**Computed density and band gap of crystals that contain oxygen**

The table lists the density and band gap of 14 crystals that contain oxygen, calculated with PBEsol in VASP. The mean atomic mass in the table was obtained directly from the formula and not from the calculations.

| crystal | structure | mean atomic mass (u) | density (g/cm³) | band gap (eV) |
|---|---|---|---|---|
| ZrHfO | P2/m | 95.24 | 10.32 | 0.0 |
| BaZrSnPbO6 | F-43m | 65.05 | 7.66 | 3.1 |
| Sr3Hf2PbO9 | P-3m1 | 64.74 | 7.60 | 3.2 |
| BaCaSn2O6 | Pmm2 | 51.08 | 6.21 | 1.1 |
| ScZr2AgO6 | I-42m | 43.13 | 5.76 | 1.8 |
| ZnGeO2 | Cmc2_1 | 42.50 | 6.08 | 1.3 |
| Mn2AlAgO4 | I-42m | 38.59 | 5.05 | 0.0 |
| ZrHfSi2O8 | Amm2 | 37.82 | 5.64 | 2.8 |
| HfTi2VO8 | P2/m | 37.76 | 5.87 | 0.0 |
| NiAsO3 | R3m | 36.32 | 5.38 | 0.0 |
| ZrTiO4 | I4_1md | 33.85 | 4.88 | 2.3 |
| NbVO5 | C2/m | 31.98 | 4.14 | 1.0 |
| MgCuO2 | P2_1/m | 29.96 | 5.03 | 0.0 |
| Sc2O3 | P-3m1 | 27.58 | 4.22 | 3.4 |

In general, a higher density went together with a higher mean atomic mass, although not in every case. One deviation concerned HfTi2VO8 and Mn2AlAgO4. Although HfTi2VO8 had the higher density, with 5.87 g/cm³ against 5.05 g/cm³, its mean atomic mass (37.76 u) was lower than that of Mn2AlAgO4 (38.59 u). Despite heavier atoms, Mn2AlAgO4 was less dense than HfTi2VO8. This was explained by the larger volume per atom of Mn2AlAgO4, 12.7 Å³ compared with 10.7 Å³, as density is mean atomic mass over volume per atom. A mean density of 7.36 g/cm³ was found for the 4 crystals that contain hafnium, and one of 5.44 g/cm³ for the rest. The calculations did not show that all of the crystals can be prepared. Some of them exist only on paper.